The calculations cover 12 films that contain palladium. They were run with SevenNet-0 in SevenNet. The table collects the resulting mean nearest-neighbour distance and surface energy.

| crystal | crystal structure | film | mean nearest-neighbour distance (Å) | surface energy (J/m²) |
|---|---|---|---|---|
| PdTe2(10-10) | CdI2 type | 17.7 Å | 2.69 | 0.169 |
| MnFeNiPd(110) | P4mm | 5.7 Å | 2.51 | 1.270 |
| HfPdSi(010) | Pnma | 7.7 Å | 2.53 | 1.809 |
| FePd(11-20) | R-3m | 6.8 Å | 2.53 | 2.029 |
| FePd3(111) | Cu3Au type | 6.6 Å | 2.67 | 1.453 |
| Pd3P(010) | Pnma | 11.1 Å | 2.35 | 1.028 |
| PdSe2(110) | Pa-3 | 8.8 Å | 2.48 | 0.147 |
| NiPdGe2(100) | Pmn2_1 | 3.5 Å | 2.41 | 0.880 |
| Fe2CoPd(110) | P4/mmm | 7.8 Å | 2.42 | 1.456 |
| NiPd2IrGe2(001) | P-4m2 | 19.3 Å | 2.49 | 0.954 |
| Co2Pd4Si3(010) | Amm2 | 15.5 Å | 2.35 | 1.652 |
| PdRh(110) | P4/mmm | 7.7 Å | 2.59 | 1.370 |

In this table, knowing the surface energy of a crystal tells us little about its mean nearest-neighbour distance. The surface energy is highest for FePd(11-20) (2.029 J/m²). It is lowest for PdSe2(110) (0.147 J/m²). Split the table into two groups. The 4 crystals that contain iron average 1.552 J/m² in surface energy. The rest average 1.001 J/m².